# Crystals of space group R3m that contain arsenic: calculated band gap, effective hole mass, formation energy and mean nearest-neighbour distance

In this example we computed the band gap, effective hole mass, formation energy and mean nearest-neighbour distance of 12 crystals of space group R3m that contain arsenic. Every calculation used PBE and was run in GPAW 26.7.0.

| crystal | band gap (eV) | hole mass (mₑ) | formation energy (eV/atom) | mean nearest-neighbour distance (Å) |
|---|---|---|---|---|
| Tl3AsSe3 | 0.85 | 0.458 | -0.31 | 2.753 |
| AlAuAsBr | 0.88 | 0.290 | -0.35 | 2.426 |
| Al3GaSbAs3 | 0.59 | 0.149 | -0.36 | 2.523 |
| Al3In2As5 | 0.54 | 0.120 | -0.37 | 2.514 |
| AlAuAsCl | 0.90 | 0.325 | -0.42 | 2.324 |
| AlGa3AsP3 | 1.35 | 0.203 | -0.44 | 2.408 |
| Li2Zn2AsP | 0.92 | 0.162 | -0.54 | 2.513 |
| ScGaAs2 | 0.73 | 0.288 | -0.55 | 2.543 |
| Al2AsP | 1.42 | 0.278 | -0.55 | 2.412 |
| Y3ZnTlAs3P | 0.98 | 0.796 | -0.79 | 2.677 |
| Y3ZnTlAsP3 | 0.97 | 0.813 | -0.82 | 2.650 |
| AlAsO3 | 3.79 | 1.446 | -1.96 | 1.860 |

Of all the crystals, AlAsO3 had the largest band gap (3.79 eV), while Al3In2As5 had the smallest (0.54 eV). As a rule, a higher formation energy went along with a smaller band gap in this table. The rule was a tendency, and it had exceptions. The trend did not hold for every pair. Tl3AsSe3 had the higher formation energy (-0.31 eV/atom against -0.37 eV/atom), yet its band gap (0.85 eV) was larger than that of Al3In2As5 (0.54 eV). Likewise, AlAuAsCl had a higher formation energy than ScGaAs2 (-0.42 eV/atom versus -0.55 eV/atom). Its band gap, however, was larger: we obtained 0.90 eV for AlAuAsCl and 0.73 eV for ScGaAs2.